For 7 crystals of space group P2_1/m that contain oxygen, lattice parameter b, minimum direct gap and lattice parameter a were calculated with PBE+D3(BJ) in the unnamed code and are given in the table.

```
crystal  b (Å)  minimum direct gap (eV)  a (Å)
Ta2O5    3.814                    3.264   6.70
V2O5     3.547                    1.782   6.32
CdSnO2   3.511                    1.020   5.08
ZnSn2O3  4.053                    0.867   6.05
Nb2O5    3.808                    2.903   6.69
ZnSnO2   3.436                    1.512   4.81
MgSnO2   3.516                    2.358   4.93
```

The largest lattice parameter a was found for Ta2O5, at 6.70 Å. The smallest lattice parameter a was that of ZnSnO2, at 4.81 Å. On the whole, a larger lattice parameter b went with a larger lattice parameter a in this table. The comparison of ZnSn2O3 with Nb2O5 ran the other way. With 4.053 Å against 3.808 Å, ZnSn2O3 had the larger lattice parameter b, yet its lattice parameter a of 6.05 Å was smaller than the 6.69 Å of Nb2O5.